We calculated the Fermi velocity and density of states near the Fermi level of 12 crystals of two elements at the AM05 level with Elk. The values are listed in the table below. All calculations used structures that had been relaxed beforehand with PBE. Unlike the other columns, the mean atomic mass is obtained from the formula alone and not from the calculations.

```
crystal  structure  mean atomic mass (u)  mean Fermi velocity (×10⁵ m/s)  DOS within 0.2 eV of the Fermi level (states/eV per atom)
TaV           R-3m                115.95                             3.6                                                      1.762
CsRb        P4/mmm                109.19                             4.7                                                      1.037
IrRu          R-3m                146.64                             6.8                                                      0.930
NiS      NiAs type                 45.38                             3.3                                                      0.664
TiCu        P4/nmm                 55.71                             3.6                                                      0.616
NiSb     NiAs type                 90.23                             5.9                                                      0.546
WMo           Cmmm                139.90                             7.6                                                      0.543
MnGa        P4/mmm                 62.33                             4.9                                                      0.505
InP        WC type                 72.90                             8.5                                                      0.493
GaAs     NiAs type                 72.32                             8.6                                                      0.444
Ga2Cu       P4/mmm                 67.66                            10.6                                                      0.353
AlCd          R-3m                 69.70                            14.3                                                      0.343
```

- Across the table, the density of states near the Fermi level is highest for TaV (1.762 states/eV per atom) and lowest for AlCd (0.343 states/eV per atom).
- On the whole, the Fermi velocity tends to be lower where the density of states near the Fermi level is higher.
- CsRb and NiS depart from this trend: CsRb has the higher density of states near the Fermi level (1.037 states/eV per atom against 0.664 states/eV per atom), yet its Fermi velocity is higher (4.7 ×10⁵ m/s against 3.3 ×10⁵ m/s).
- Another such case involves IrRu and TiCu. Here IrRu has the higher density of states near the Fermi level (0.930 states/eV per atom versus 0.616 states/eV per atom), whereas its Fermi velocity (6.8 ×10⁵ m/s) is higher than that of TiCu (3.6 ×10⁵ m/s).